## Calculated minimum direct gap and isotopically pure lattice thermal conductivity at 300 K of crystals of space group R3m that contain sulfur

Here we look at 9 crystals of space group R3m that contain sulfur. Their minimum direct gap and isotopically pure lattice thermal conductivity at 300 K were calculated with r2SCAN, using the unnamed plane-wave code, and are collected in the table.

| crystal | minimum direct gap (eV) | lattice thermal conductivity at 300 K, single isotopes (W/(m K)) |
|---|---|---|
| Cd2TeS | 0.464 | 5 |
| Mg2Cd2TeS3 | 0.780 | 5 |
| Cd5Se4S | 1.053 | 7 |
| Zn5Te2Se2S | 0.930 | 9 |
| Zn5TeSeS3 | 0.751 | 10 |
| Zn2TeS | 0.783 | 11 |
| Zn3CdSeS3 | 2.003 | 12 |
| Zn5Se4S | 1.894 | 15 |
| Al4CdAs4S | 2.053 | 20 |

- Of the crystals in the table, 5 contain tellurium. Their mean isotopically pure lattice thermal conductivity at 300 K is 8 W/(m K), compared with 14 W/(m K) for all the others.
- If we order the crystals by minimum direct gap, the isotopically pure lattice thermal conductivity at 300 K mostly increases along the list as well.
- A case that runs against it is Cd5Se4S, whose minimum direct gap of 1.053 eV exceeds the 0.751 eV of Zn5TeSeS3, while its isotopically pure lattice thermal conductivity at 300 K of 7 W/(m K) is lower than the value for Zn5TeSeS3, 10 W/(m K).